For 9 films with (111) faces I calculated the density of states near the Fermi level, work function and mean nearest-neighbour distance with r2SCAN, using the unnamed plane-wave code, and collected the results below.

```
crystal,crystal structure,film,DOS within 0.2 eV of the Fermi level (states/eV per atom),work function (eV),mean nearest-neighbour distance (Å)
YB6(111),Pm-3m,11.7 Å,0.11,4.156,1.8033
V(111),bcc,7.7 Å,1.45,3.748,2.3816
Co(111),fcc,8.1 Å,0.72,5.108,2.4113
Sc6In2O(111),Fm-3m,10.3 Å,1.27,3.897,2.4307
Mo(111),–,"10 Å, Mo at the surface",0.70,4.017,2.5859
HfRh3(111),Cu3Au type,9.0 Å,0.93,4.598,2.6835
TiPt3(111),Cu3Au type,6.8 Å,0.65,5.230,2.7019
Pd(111),fcc,20.5 Å,2.06,5.248,2.7613
Sn(111),fcc,8.4 Å,0.44,3.630,3.1591
```

Of all the crystals here, Sn(111) has the smallest work function, 3.630 eV, and Pd(111) the largest, 5.248 eV. There is no clear trend linking work function to density of states near the Fermi level among these crystals.